The table below gives the maximum zone-centre phonon frequency without LO shift, volume per atom, minimum optical phonon frequency and band gap of 8 crystals that contain zinc. All values were calculated with r2SCAN in the unnamed code.

```
crystal             max. phonon at Γ, no LO shift (cm⁻¹)  volume per atom (Å³)  min. optical phonon at Γ (cm⁻¹)  band gap (eV)
ZnCd3HgTe5 (Cm)                                    170.7                 33.85                               22            0.8
ZnCd2Se3 (Cc)                                      207.2                 26.63                               38            1.2
ZnAlCuSe3 (Cm)                                     380.9                 22.02                               60            1.0
ZnCu2PbS4 (I-4)                                    299.1                 20.64                               73            0.0
ZnAl7 (P4/mmm)                                     342.0                 15.79                              119            0.0
SrZnSn2O6 (P4/mmm)                                 863.5                 12.95                             −206            1.0
ZnCu2O4 (I4_1/amd)                                 696.3                 10.92                               89            0.7
Mn2ZnO6 (P-31m)                                    653.3                  9.63                              148            0.0
```

On the whole, a larger band gap goes together with a lower minimum optical phonon frequency in this table. One exception is ZnCd2Se3. Its band gap is larger than that of SrZnSn2O6 (1.2 eV against 1.0 eV), and still its minimum optical phonon frequency, at 38 cm⁻¹, is higher than that of SrZnSn2O6, at −206 cm⁻¹.

The table lists the phonon frequencies. A value below zero should be understood as an imaginary frequency, which shows that this form of the structure is not stable.